## Computed formation energy, density and mean nearest-neighbour distance for crystals of space group P3m1 that contain sulfur

We calculated the formation energy, density and mean nearest-neighbour distance of 7 crystals of space group P3m1 that contain sulfur. The method was PET-OMat-S+D3(BJ), and the runs were done in UPET. The mean atomic mass needs no calculation of this kind. You can read it off the formula.

| crystal | mean atomic mass (u) | formation energy (eV/atom) | density (g/cm³) | mean nearest-neighbour distance (Å) |
|---|---|---|---|---|
| Sn2SeS3 | 68.8 | −0.4944 | 4.881 | 2.6125 |
| Hg3TeS2 | 132.2 | −0.1273 | 7.610 | 2.5997 |
| GaIn3Se2S2 | 79.5 | −0.5347 | 4.957 | 2.5578 |
| WMoSe2S2 | 83.6 | −0.7943 | 7.460 | 2.4577 |
| Ga3InS4 | 56.5 | −0.6706 | 4.164 | 2.3957 |
| ScGaS3 | 42.2 | −1.3959 | 3.350 | 2.3513 |
| Be2CdHgS4 | 57.4 | −0.6334 | 4.948 | 2.2289 |

The formation energy and the mean nearest-neighbour distance tend to move together. A higher formation energy usually comes with a larger mean nearest-neighbour distance. There can be exceptions. Not every pair follows this. For Be2CdHgS4, the formation energy is −0.6334 eV/atom, above the −0.7943 eV/atom of WMoSe2S2. But the mean nearest-neighbour distance of Be2CdHgS4 is 2.2289 Å, which is smaller than the 2.4577 Å of WMoSe2S2. Sn2SeS3 has the largest mean nearest-neighbour distance here, 2.6125 Å. Be2CdHgS4 has the smallest, 2.2289 Å.